**Computed values of formation energy, density, density of states near the Fermi level and volume per atom for crystals of four elements**

The table below lists the formation energy, density, density of states near the Fermi level and volume per atom of 9 crystals of four elements, as I calculated them with PBEsol in VASP.

| crystal | structure | formation energy (eV/atom) | density (g/cm³) | DOS within 0.2 eV of the Fermi level (states/eV per atom) | volume per atom (Å³) |
|---|---|---|---|---|---|
| SrFeSiO2 | P4/mmm | -0.7316 | 4.71 | 0.546 | 14.35 |
| ZrCoNi2Si4 | Pm | -0.5597 | 6.06 | 0.452 | 13.00 |
| Zr2V2C3N | R-3m | -0.7674 | 6.54 | 0.523 | 10.62 |
| NbNiSi2Ge2 | C2 | -0.1067 | 6.70 | 0.691 | 14.57 |
| ScTaSnAs | Pmmn | -0.4255 | 8.53 | 0.594 | 20.41 |
| Hf2TiTaSi4 | Pm | -0.7718 | 9.22 | 0.417 | 15.71 |
| Ba2ReWO6 | Fm-3m | -2.3492 | 9.50 | 0.334 | 12.95 |
| CoNiCuMo | I-4m2 | 0.0863 | 9.90 | 0.769 | 11.62 |
| Ni4CuAuSn2 | R-3m | -0.1662 | 11.23 | 0.511 | 13.54 |

No crystal here has a formation energy above that of CoNiCuMo (0.0863 eV/atom) or below that of Ba2ReWO6 (-2.3492 eV/atom). Where the formation energy is higher, the density of states near the Fermi level tends to be higher too. I note ZrCoNi2Si4 and Zr2V2C3N as one departure from the rule. The formation energy of ZrCoNi2Si4 (-0.5597 eV/atom) is higher than that of Zr2V2C3N (-0.7674 eV/atom), and still its density of states near the Fermi level, 0.452 states/eV per atom, is lower than 0.523 states/eV per atom. The same break occurs between Ni4CuAuSn2 and SrFeSiO2, too. In my data Ni4CuAuSn2 has a formation energy of -0.1662 eV/atom and SrFeSiO2 one of -0.7316 eV/atom, so the formation energy of Ni4CuAuSn2 is higher. Even so, the density of states near the Fermi level of Ni4CuAuSn2 comes out at 0.511 states/eV per atom, which is lower than the 0.546 states/eV per atom of SrFeSiO2. I split the table into the 4 crystals that contain nickel and the others. The mean formation energy is -0.1866 eV/atom for the first group and -1.0091 eV/atom for the second.